The table below covers 8 crystals that contain germanium. Its columns give the bulk modulus and Debye temperature. None of these values was measured. They come from MACE-MPA-0 calculations in MACE. Unlike the other columns, the mean atomic mass depends only on the formula.

\begin{tabular}{lrrrr}
\hline
crystal & structure & bulk modulus (GPa) & elastic Debye temperature (K) & mean atomic mass (u) \\
\hline
Ge3TeSeS & Cm & 30.4 & 203.40 & 76.1 \\
BaGaGeH & P3m1 & 39.5 & 266.50 & 70.2 \\
Si2Ge2SnPb & Cm & 52.0 & 215.70 & 87.9 \\
SiGeSN2 & Cm & 84.5 & 514.61 & 32.2 \\
Ni2PdPtGe4 & Pm & 122.2 & 292.79 & 88.7 \\
CoNi2Si4Ge2 & Imm2 & 147.7 & 404.15 & 48.2 \\
Co4SiGe3 & R3 & 181.0 & 477.27 & 60.2 \\
Pd3Ir3Si2Ge & P-6 & 215.5 & 314.12 & 113.9 \\
\hline
\end{tabular}

SiGeSN2 has the highest Debye temperature in the table, at 514.61 K. Ge3TeSeS has the lowest Debye temperature, at 203.40 K. Crystals with a higher Debye temperature tend to have a higher bulk modulus as well. Take SiGeSN2 and Pd3Ir3Si2Ge. The Debye temperature of SiGeSN2 is higher, 514.61 K against 314.12 K. But its bulk modulus is lower, 84.5 GPa against 215.5 GPa.